Calculations with PBEsol, performed in VASP, provide the isotopically pure lattice thermal conductivity at 300 K and density of the 14 crystals that contain gallium gathered in the following table. Note that the mean atomic mass is determined by the composition, not by the calculations.

\begin{tabular}{lrrrr}
\hline
crystal & structure & lattice thermal conductivity at 300 K, single isotopes (W/(m K)) & mean atomic mass (u) & density (g/cm³) \\
\hline
AlGa3Bi2As2 & Cmm2 & 9.6 & 100.5 & 6.18 \\
Ga4SbAs3 & P-43m & 23.6 & 78.2 & 5.38 \\
Al2GaInN4 & P-42m & 85.5 & 36.8 & 5.17 \\
AlGaIn2As4 & R3m & 16.1 & 78.3 & 5.10 \\
AlGa3Sb2As2 & Cmm2 & 20.7 & 78.7 & 5.08 \\
AlGa3InAs5 & R3m & 17.1 & 72.6 & 5.06 \\
AlGa2As3 & I-4m2 & 29.5 & 65.2 & 4.75 \\
Al2Ga3As5 & R3m & 30.0 & 63.8 & 4.64 \\
Ga2Se3 & I4\_1md & 1.5 & 75.3 & 4.54 \\
Al3GaSb4 & I-42m & 32.1 & 79.7 & 4.54 \\
GaInP2 & P3m1 & 42.5 & 61.6 & 4.51 \\
GaAlAs2 & I-42d & 33.6 & 61.6 & 4.48 \\
Al2Ga4Sb3P3 & P3m1 & 13.4 & 65.9 & 4.48 \\
GaAl3N4 & I-42m & 100.4 & 25.8 & 4.01 \\
\hline
\end{tabular}

A higher mean atomic mass generally goes along with a lower isotopically pure lattice thermal conductivity at 300 K in this set. Not every pair follows this pattern. Although Al3GaSb4 has a higher mean atomic mass than Al2Ga4Sb3P3, 79.7 u versus 65.9 u, its isotopically pure lattice thermal conductivity at 300 K of 32.1 W/(m K) is higher than that of Al2Ga4Sb3P3, which is 13.4 W/(m K). At one end of the range stands GaAl3N4, with an isotopically pure lattice thermal conductivity at 300 K of 100.4 W/(m K), and at the other Ga2Se3, with 1.5 W/(m K).